Computed minimum direct gap and ionisation energy of films with (11-20) faces that contain selenium

The values of minimum direct gap and ionisation energy below were calculated, not measured. They cover 10 films with (11-20) faces that contain selenium and were obtained with r2SCAN in the unnamed plane-wave code. These calculations start from structures already relaxed with PBE.

```json
[
  {"crystal": "NaLaSeO(11-20)", "crystal structure": "R3m", "film": "8.0 Å", "minimum direct gap (eV)": 2.859, "ionisation energy (eV)": 4.8},
  {"crystal": "MgZn3Se2S2(11-20)", "crystal structure": "P3m1", "film": "10.0 Å", "minimum direct gap (eV)": 2.690, "ionisation energy (eV)": 6.2},
  {"crystal": "CdPbSeS(11-20)", "crystal structure": "R3m", "film": "10.6 Å", "minimum direct gap (eV)": 2.162, "ionisation energy (eV)": 5.4},
  {"crystal": "Pb4TeSeS2(11-20)", "crystal structure": "R3m", "film": "4.4 Å", "minimum direct gap (eV)": 1.876, "ionisation energy (eV)": 5.0},
  {"crystal": "ZnCdSe2(11-20)", "crystal structure": "R3m", "film": "16.8 Å", "minimum direct gap (eV)": 1.614, "ionisation energy (eV)": 6.0},
  {"crystal": "ZrCdSeC(11-20)", "crystal structure": "P3m1", "film": "4.0 Å", "minimum direct gap (eV)": 1.456, "ionisation energy (eV)": 4.2},
  {"crystal": "PtTeSe(11-20)", "crystal structure": "P3m1", "film": "3.9 Å", "minimum direct gap (eV)": 1.183, "ionisation energy (eV)": 4.9},
  {"crystal": "CdHgTeSe(11-20)", "crystal structure": "P3m1", "film": "11.4 Å", "minimum direct gap (eV)": 1.147, "ionisation energy (eV)": 5.5},
  {"crystal": "GeSn2Te2Se(11-20)", "crystal structure": "P3m1", "film": "8.7 Å", "minimum direct gap (eV)": 0.982, "ionisation energy (eV)": 4.9},
  {"crystal": "GaInSe3(11-20)", "crystal structure": "R3c", "film": "10.2 Å", "minimum direct gap (eV)": 0.853, "ionisation energy (eV)": 6.2}
]
```

NaLaSeO(11-20) has the largest minimum direct gap in the table, at 2.859 eV. GaInSe3(11-20) has the smallest, at 0.853 eV. Knowing the minimum direct gap of a crystal here says little about its ionisation energy. The 3 crystals that contain sulfur have a mean minimum direct gap of 2.243 eV. The others average 1.442 eV.